# Table of Poisson's ratio, mean nearest-neighbour distance and band gap for crystals of two elements

For 16 crystals of two elements, the Poisson's ratio, mean nearest-neighbour distance and band gap were calculated with PBE+rVV10L using VASP, and the results are given below.

```
crystal    structure  Poisson's ratio  mean nearest-neighbour distance (Å)  band gap (eV)
SnSb       rock salt           0.2946                                 3.08            0.0
MgI2       CdI2 type           0.2585                                 2.93            3.5
InAs       rock salt           0.3227                                 2.86            0.0
InSb     zinc blende           0.2898                                 2.86            0.0
CdTe        wurtzite           0.3558                                 2.84            0.6
GaSb     zinc blende           0.2525                                 2.68            0.0
CdSe        wurtzite           0.3708                                 2.67            0.5
InAs     zinc blende           0.2917                                 2.67            0.0
CdS         wurtzite           0.3717                                 2.55            1.1
MoSe2            R3m           0.2166                                 2.54            0.9
MgCl2      CdI2 type           0.2464                                 2.51            5.4
GaAs     zinc blende           0.2384                                 2.48            0.2
GaP      zinc blende           0.2351                                 2.37            1.6
ScN        rock salt           0.1898                                 2.25            0.0
TiN        rock salt           0.2285                                 2.12            0.0
AlN        rock salt           0.1657                                 2.03            4.4
```

Crystals with a larger mean nearest-neighbour distance tend to have a higher Poisson's ratio as well. One deviation is found for MgI2 and CdS. The mean nearest-neighbour distance is 2.93 Å for MgI2 and 2.55 Å for CdS, while the Poisson's ratio is 0.2585 and 0.3717, so the Poisson's ratio of MgI2 is lower despite its larger mean nearest-neighbour distance. An additional exception is observed when InSb is compared with CdSe. The mean nearest-neighbour distance of InSb is larger (2.86 Å against 2.67 Å), whereas its Poisson's ratio (0.2898) is lower than that of CdSe (0.3708). The series CdS 0.3717, CdSe 0.3708, CdTe 0.3558 differs only in one element, taken from successive periods of the same group. The Poisson's ratio becomes smaller at every step.